# Table of computed ionisation energy, minimum direct gap and electron affinity for films that contain mercury

The table lists the ionisation energy, minimum direct gap and electron affinity of 10 films that contain mercury. We calculate all values with LDA in GPAW 26.7.0. The geometries stem from an earlier relaxation at the r2SCAN level.

| crystal | crystal structure | film | ionisation energy (eV) | minimum direct gap (eV) | electron affinity (eV) |
|---|---|---|---|---|---|
| KHgSe(001) | C2/m | 21.7 Å | 3.560 | 0.819 | 2.832 |
| Mg3HgSe2S2(11-20) | P3m1 | 10.4 Å | 6.064 | 1.683 | 4.389 |
| CdHg4S5(100) | Imm2 | 8.3 Å | 5.893 | 0.824 | 5.069 |
| CdHgS2(100) | Pca2_1 | 10.8 Å | 6.059 | 1.024 | 5.036 |
| HgSe(110) | zinc blende | 10.9 Å | 5.488 | 0.262 | 5.226 |
| Hg2TeS(11-20) | R3m | 8.8 Å | 5.431 | 0.703 | 4.728 |
| Cd2HgTeS2(11-20) | P3m1 | 8.6 Å | 5.766 | 1.060 | 4.706 |
| ZnHgSeS(11-20) | R3m | 8.1 Å | 5.901 | 1.139 | 4.762 |
| HgTe(110) | zinc blende | 13.8 Å | 5.111 | 0.331 | 4.780 |
| BeCdHgSe3(11-20) | P3m1 | 8.1 Å | 5.869 | 1.266 | 4.603 |

A higher ionisation energy mostly goes with a larger minimum direct gap in this set. The trend does not hold for CdHgS2(100) and BeCdHgSe3(11-20). Although the ionisation energy of CdHgS2(100) is higher (6.059 eV against 5.869 eV), its minimum direct gap is smaller (1.024 eV against 1.266 eV). Although the ionisation energy of Mg3HgSe2S2(11-20) (6.064 eV) is close to that of CdHgS2(100) (6.059 eV), their minimum direct gap differs clearly, at 1.683 eV and 1.024 eV. For the 6 entries that contain sulfur, the average ionisation energy comes to 5.852 eV, while the remaining entries average 5.007 eV.